**Ionisation energy, electron affinity and minimum direct gap for a set of films that contain aluminium**

For this part of the work we calculated the ionisation energy, electron affinity and minimum direct gap of 12 films that contain aluminium, using HSE06@PBE as implemented in GPAW, and the results are collected in the table below. All calculations start from structures that had previously been relaxed with LDA.

| crystal | crystal structure | film | ionisation energy (eV) | electron affinity (eV) | minimum direct gap (eV) |
|---|---|---|---|---|---|
| AlN(10-10) | wurtzite | 21.4 Å | 6.529 | 2.45 | 4.21 |
| Al2CO(11-20) | P-6m2 | 3.4 Å | 6.119 | 2.95 | 3.58 |
| AlGaO3(100) | C2/m | 5.8 Å | 8.091 | 3.02 | 5.07 |
| Ga3AlN4(010) | Cm | 7.9 Å | 6.550 | 3.21 | 3.34 |
| AlP(10-10) | wurtzite | 10.0 Å | 6.162 | 3.58 | 2.74 |
| GaAlAs2(010) | Cm | 11.9 Å | 5.578 | 3.61 | 2.20 |
| AlIn2As2P(010) | Cm | 8.2 Å | 5.571 | 3.64 | 2.09 |
| GaAl3As4(010) | Cm | 9.9 Å | 5.758 | 3.65 | 2.39 |
| AlAgTe2(110) | I-42d | 11.0 Å | 5.866 | 3.77 | 2.23 |
| GaAlP2(100) | P-4m2 | 9.6 Å | 5.964 | 4.36 | 2.03 |
| NbAlO4(010) | Cmmm | 9.7 Å | 8.241 | 4.75 | 3.49 |
| AlGa2P3(11-20) | P3m1 | 5.7 Å | 5.952 | 4.88 | 1.32 |

In most cases, the crystals whose minimum direct gap is larger are also those whose ionisation energy is higher. Against this trend, GaAlAs2(010) combines a larger minimum direct gap than AlGa2P3(11-20) (2.20 eV versus 1.32 eV) with an ionisation energy that is lower (5.578 eV versus 5.952 eV). On average, the ionisation energy is 7.484 eV among the 3 crystals that contain oxygen, compared with 5.992 eV among the rest of the table. Among these crystals, NbAlO4(010) has the highest ionisation energy, at 8.241 eV, while AlIn2As2P(010) has the lowest, at 5.571 eV.